For 8 point defects in crystals that contain selenium, the outward shift of the neighbours, maximum shift of a host atom and maximum gap near the Fermi level given below were calculated at the PBE+D3(BJ) level using CP2K 2026.2.

\begin{tabular}{lrrrrr}
\hline
crystal & crystal structure & defect & mean outward shift of neighbours (Å) & max. shift of a host atom (Å) & max. gap near the Fermi level (eV) \\
\hline
SnSeS & Imma & Se-on-S antisite, cell of 24 atoms & 0.016 & 0.0 & 0.229 \\
Sb2SeSI2 & P2\_1/m & Se-on-S antisite, cell of 24 atoms & 0.044 & 0.1 & 1.223 \\
As4Se3S3 & – & As-on-S antisite (site 2 of 3), sheet, cell of 30 atoms & -0.066 & 0.1 & 0.764 \\
ZnCdSe2 & R3m & Cd-on-Zn antisite, +2\% biaxial strain in the (0001) plane, cell of 28 atoms & 0.154 & 0.2 & 0.688 \\
Zn3Se2S & P6\_3mc & Zn vacancy (next to 3 S and 1 Se), cell of 35 atoms & -0.068 & 0.3 & 1.367 \\
Sb4Se3S3 & Pm & Se vacancy (site 6 of 6), cell of 39 atoms & -0.257 & 0.3 & 0.402 \\
Sn2Se3S & P3m1 & S vacancy, cell of 23 atoms & 0.049 & 0.6 & 0.276 \\
Sn3SeS5 & P3m1 & Sn vacancy (site 1 of 3), cell of 35 atoms & -0.288 & 1.2 & 0.489 \\
\hline
\end{tabular}

No clear relation between outward shift of the neighbours and maximum gap near the Fermi level is evident in this table. The largest maximum gap near the Fermi level in the table belongs to the Zn vacancy in Zn3Se2S (1.367 eV). The smallest belongs to the Se-on-S antisite in SnSeS (0.229 eV).